Computed work function and density of states near the Fermi level of single layers

The table lists 9 single layers. For each, it gives the work function and density of states near the Fermi level. The values were calculated with PBEsol in PySCF 2.15.1. A prior relaxation with PBE supplied the crystal structures.

\begin{tabular}{lrr}
\hline
crystal & work function (eV) & DOS within 0.2 eV of the Fermi level (states/eV per atom) \\
\hline
ReWMo2Te8 & 3.223 & 0.315 \\
CrTe2 & 5.269 & 0.581 \\
TiTe2 & 4.934 & 0.465 \\
NbTe2 & 4.711 & 0.746 \\
ReWMo2S8 & 4.338 & 0.383 \\
ReWMo2Se8 & 4.067 & 0.409 \\
ReTe2 & 3.129 & 0.627 \\
HfSnTe4 & 4.670 & 0.313 \\
YCI & 4.593 & 0.291 \\
\hline
\end{tabular}

NbTe2 had the highest density of states near the Fermi level in the table, 0.746 states/eV per atom. YCI had the lowest, 0.291 states/eV per atom. In these crystals, the density of states near the Fermi level did not follow the work function in any clear way. The mean density of states near the Fermi level was 0.508 states/eV per atom for the 6 crystals that contain tellurium. It was 0.361 states/eV per atom for all other crystals.